For 17 crystals of space group Pm, the band gaps were computed at the PBEsol level with PySCF. The results are collected in the table. The mean atomic mass is not a result of the calculations but follows directly from the formula.

```
crystal       band gap (eV)  mean atomic mass (u)
Si5GeN8               3.999                 23.22
Al2GaBP2N2            0.758                 28.06
K2IClO6               3.608                 33.65
Al2GaInN4             1.641                 36.82
AlGaAsP               1.052                 50.65
Zn4SeS3               1.697                 54.58
Zn3CdS4               1.621                 54.60
ScBr2Cl               2.264                 60.05
LaScBr4Cl2            2.259                 71.80
NbSi2Sn2PbC2          0.000                 77.21
LaBr2Cl               3.683                 83.54
Pd3PtSi2Ge2           0.000                 89.47
Ge5SnTe6              0.209                103.95
In4Ag3Sb              0.000                113.08
Pb4SeS3               0.153                125.49
Pt4SiGe3              0.000                128.29
Hg2BiSbAs2            0.000                146.96
```

- The 4 crystals that contain chlorine have a mean band gap of 2.954 eV, the others one of 0.856 eV.
- Crystals with a larger band gap tend to have a lower mean atomic mass.
- Against this trend, the mean atomic mass of LaBr2Cl (83.54 u) is higher than that of Al2GaBP2N2 (28.06 u), even though the band gap of LaBr2Cl (3.683 eV) is larger than that of Al2GaBP2N2 (0.758 eV).
- A further exception is given by LaScBr4Cl2 and AlGaAsP. The band gap of LaScBr4Cl2 (2.259 eV) is larger than that of AlGaAsP (1.052 eV), yet the mean atomic mass of LaScBr4Cl2 (71.80 u) is higher than that of AlGaAsP (50.65 u).